## Debye temperature, band gap and density in a set of crystals that contain tellurium

The following table gives the Debye temperature, band gap and density for 10 crystals that contain tellurium. The values are results of PBEsol calculations run in GPAW.

```
crystal              elastic Debye temperature (K)  band gap (eV)  density (g/cm³)
MgZn2Al3Sb3Te3 (Cm)                         242.71           1.42              4.6
In3CuP2Te2 (P-4m2)                          237.21           0.00              5.5
Hg4TeSe2S (P-42m)                           141.38           0.00              7.9
Ge4TeS3 (Pm-3m)                             372.85           0.00              5.1
Ca2MgTe3 (P-3m1)                            254.08           1.51              4.6
Al2HgTe4 (I-4)                              182.76           1.18              5.7
Mg6SiTe2C (Fm-3m)                           374.08           0.70              3.5
InTlTe5 (I-4)                               147.96           0.36              6.8
Hg2TeS (P3m1)                               137.42           0.00              7.8
Sn4Te3Se (P4/mmm)                           228.09           0.00              6.5
```

- Of all crystals listed, Mg6SiTe2C shows the highest Debye temperature (374.08 K). At the other end of the range stands Hg2TeS, with 137.42 K.
- Crystals with a higher density tend to have a lower Debye temperature, although the relation is not strict.
- Against this tendency, Ge4TeS3 has a higher density than MgZn2Al3Sb3Te3 (5.1 g/cm³ and 4.6 g/cm³) but a higher Debye temperature (372.85 K and 242.71 K).
- A comparison of group means shows that the 3 crystals that contain mercury average 153.85 K in Debye temperature, and the others 265.28 K.